### How films with (100) faces compare in density of states near the Fermi level and net spin moment per atom

Here are 12 films with (100) faces with their density of states near the Fermi level and net spin moment per atom. Every value comes from an HSE06 calculation run in the unnamed code. Before these calculations, the structures had been relaxed with PBEsol.

```
crystal            crystal structure                     film  DOS within 0.2 eV of the Fermi level (states/eV per atom)  net moment per atom (μB)
Hf3TiTa2Si4(100)                   –  14 Å, Ti at the surface                                                       0.38                      0.16
Zn2CdRu(100)                       –   7 Å, Cd at the surface                                                       0.21                      0.20
LiZn2Ru(100)                       –   7 Å, Li at the surface                                                       0.27                      0.22
NbNiGe2(100)                  P4/nmm                   11.0 Å                                                       0.28                      0.24
Zn2AgRu(100)                       –   7 Å, Ag at the surface                                                       0.27                      0.28
Ti2GaIn4(100)                      –  10 Å, Ga at the surface                                                       0.37                      0.31
Sr2CoCu2S2O2(100)             I4/mmm                    3.8 Å                                                       0.19                      0.31
Ti2Co(100)                    I4/mmm                   11.8 Å                                                       0.41                      0.32
Al4Co3Ni2Ru3(100)               P2/m                   12.1 Å                                                       0.32                      0.53
AlCo3Cu5(100)                      –   8 Å, Co at the surface                                                       0.26                      0.65
Ta5V3Pd(100)                       –   10 Å, V at the surface                                                       0.72                      0.77
Fe2B(100)                     I4/mcm                   10.0 Å                                                       0.24                      1.69
```

There is no clear trend linking density of states near the Fermi level and net spin moment per atom among these crystals.